### Overview of Grüneisen parameter, elastic constant C12, transverse speed of sound and linear thermal expansion coefficient at 300 K for elemental crystals

Below are 7 elemental crystals with their Grüneisen parameter, elastic constant C12, transverse speed of sound and linear thermal expansion coefficient at 300 K. All values were calculated with LDA in Quantum ESPRESSO.

| crystal | structure | Grüneisen parameter at 300 K | C12 (GPa) | transverse speed of sound (km/s) | linear thermal expansion at 300 K (×10⁻⁶/K) |
|---|---|---|---|---|---|
| Mg | hcp | 1.53 | 28 | 3.35 | 23.25 |
| Pb | fcc | 2.44 | 48 | 1.04 | 22.48 |
| V | bcc | 1.51 | 158 | 1.95 | 7.73 |
| Nb | bcc | 1.67 | 153 | 1.44 | 6.97 |
| Ir | fcc | 2.44 | 274 | 3.32 | 5.87 |
| Si | diamond | 0.42 | 64 | 5.17 | 2.41 |
| C | diamond | 0.75 | 145 | 12.26 | 0.99 |

On the whole, crystals with a higher transverse speed of sound have a smaller Grüneisen parameter, though not without exceptions. There are exceptions, such as Ir compared with Nb. The transverse speed of sound is higher for Ir, at 3.32 km/s rather than 1.44 km/s, and yet the Grüneisen parameter is larger, at 2.44 rather than 1.67. Mg and Ir have almost the same transverse speed of sound (3.35 km/s and 3.32 km/s), but their Grüneisen parameter differs clearly (1.53 against 2.44).